The following table gathers 14 crystals that contain selenium, together with their band gaps as calculated at the RPBE level in Elk. Before these calculations, all structures were relaxed with a different method, PBEsol. Keep in mind that the mean atomic mass needs no calculation at all: the formula alone determines it.

| crystal | structure | band gap (eV) | mean atomic mass (u) |
|---|---|---|---|
| PbSe | rock salt | 0.323 | 143.1 |
| BaSe | rock salt | 2.074 | 108.2 |
| Bi2SeO2 | I4/mmm | 0.588 | 105.8 |
| Cd4TeSe2S | P-42m | 0.734 | 95.9 |
| CdSe | wurtzite | 0.833 | 95.7 |
| Cd4Se3S | P-43m | 0.892 | 89.8 |
| Cd2SeS | P-4m2 | 0.985 | 84.0 |
| ZnCd3SeS3 | R3m | 1.308 | 72.2 |
| ZnCdSeS | Pmm2 | 1.189 | 72.2 |
| ZnSe | zinc blende | 1.511 | 72.2 |
| VCu3Se4 | P-43m | 0.881 | 69.7 |
| NiSe | zinc blende | 0.000 | 68.8 |
| MnSe | zinc blende | 0.000 | 67.0 |
| MgSe | zinc blende | 2.865 | 51.6 |

For this set of crystals, the band gap neither rises nor falls in any recognisable way with the mean atomic mass.